### Density and net spin moment per atom, crystals of three elements

The density and net spin moment per atom of 9 crystals of three elements were calculated with PBEsol+U, using SIESTA, and are given in the table.

\begin{tabular}{lrrr}
\hline
crystal & structure & density (g/cm³) & net moment per atom (μB) \\
\hline
BiFeO3 & R3c & 8.4 & 0.00 \\
AlNiF5 & Immm & 3.7 & 0.00 \\
Li6CoO4 & P4\_2/nmc & 2.7 & 0.27 \\
CrNiO4 & Pnma & 4.2 & 0.33 \\
KNiF3 & cubic perovskite & 4.0 & 0.40 \\
CoSO4 & Cmcm & 3.9 & 0.50 \\
NaCoF4 & Cmmm & 3.4 & 0.67 \\
TiMnO3 & R3c & 4.6 & 1.00 \\
Li2MnO2 & P-3m1 & 3.6 & 1.00 \\
\hline
\end{tabular}

No clear relation between net spin moment per atom and density shows in this table. Density averages 3.3 g/cm³ over the 3 crystals that contain cobalt and 4.8 g/cm³ over the remaining ones. Density is highest for BiFeO3 (8.4 g/cm³) and lowest for Li6CoO4 (2.7 g/cm³).